## Electron affinity, ionisation energy and band gap for a set of films that contain oxygen

This table holds calculated electron affinity, ionisation energy and band gap for 11 films that contain oxygen. The method is PBEsol, the program SIESTA 5.4.2. The structures were relaxed beforehand with r2SCAN.

\begin{tabular}{lrrrrr}
\hline
crystal & crystal structure & film & electron affinity (eV) & ionisation energy (eV) & band gap (eV) \\
\hline
LaSO(110) & Cmce & 13.4 Å & 1.6 & 3.36 & 1.730 \\
LaLuY2O6(010) & Cm & 5.5 Å & 1.0 & 3.74 & 2.782 \\
Mg4ZnO5(100) & C2/m & 17.2 Å & 3.8 & 4.04 & 0.276 \\
Y2HfO5(001) & Cmcm & 16.1 Å & 0.7 & 4.23 & 3.550 \\
YOF(100) & P4/nmm & 9.5 Å & 0.5 & 4.73 & 4.201 \\
Cu2O(111) & Pn-3m & 12.1 Å & 4.3 & 4.74 & 0.474 \\
Nb2O5(010) & Pmmn & 19.3 Å & 4.6 & 5.73 & 1.119 \\
KMgNiIO6(11-20) & P312 & 5.2 Å & 5.6 & 5.74 & 0.149 \\
TaVO5(010) & P2\_1/m & 7.4 Å & 4.8 & 6.43 & 1.623 \\
TaInO4(001) & P2/c & 10.3 Å & 4.0 & 6.63 & 2.627 \\
Ta2O5(001) & C2/c & 13.4 Å & 5.3 & 8.14 & 2.798 \\
\hline
\end{tabular}

At 8.14 eV, the ionisation energy of Ta2O5(001) is the highest in the table. At 3.36 eV, that of LaSO(110) is the lowest. Electron affinity and ionisation energy tend to rise together, with a larger electron affinity mostly paired with a higher ionisation energy.

LaSO(110) and YOF(100) run against this: LaSO(110) has the larger electron affinity (1.6 eV against 0.5 eV), yet its ionisation energy is lower (3.36 eV against 4.73 eV). The tendency also fails for Nb2O5(010) and TaInO4(001): with 4.6 eV against 4.0 eV, Nb2O5(010) has a larger electron affinity, while its ionisation energy of 5.73 eV is lower than TaInO4(001)'s 6.63 eV. The 3 crystals that contain tantalum have a mean ionisation energy of 7.07 eV, the others one of 4.54 eV.